This table gives mean nearest-neighbour distance and band gap for 9 films that contain oxygen. They were computed in Quantum ESPRESSO 7.5 at the PBE level.

\begin{tabular}{lrrrr}
\hline
crystal & crystal structure & film & mean nearest-neighbour distance (Å) & band gap (eV) \\
\hline
ZrO2(100) & Pca2\_1 & 5.3 Å & 2.02 & 3.77 \\
MgO(001) & rock salt & 12.8 Å & 2.12 & 3.58 \\
HfO2(001) & Pbca & 5.1 Å & 2.02 & 3.22 \\
TiO2(001) & rutile & 4.5 Å & 1.88 & 1.38 \\
ZrSnO4(001) & I4\_1/amd & 3.4 Å & 1.83 & 0.90 \\
CaMnO3(100) & Pnma & 8.0 Å & 1.93 & 0.22 \\
VO2(100) & P4\_2/mnm & 4.6 Å & 1.80 & 0.00 \\
Ti2V3O10(001) & – & 7 Å, Ti at the surface & 1.85 & 0.00 \\
Ti2O3(0001) & R-3c & 7.0 Å & 1.93 & 0.00 \\
\hline
\end{tabular}

- The band gap and the mean nearest-neighbour distance tend to rise together: a larger band gap usually goes with a larger mean nearest-neighbour distance.
- The tendency does not hold for ZrSnO4(001) and Ti2O3(0001). Although the band gap of ZrSnO4(001), 0.90 eV, is larger than that of Ti2O3(0001), 0.00 eV, its mean nearest-neighbour distance of 1.83 Å is smaller than the 1.93 Å of Ti2O3(0001).
- Of the crystals, 3 contain titanium. Their mean band gap is 0.46 eV, compared with 1.95 eV for the remainder.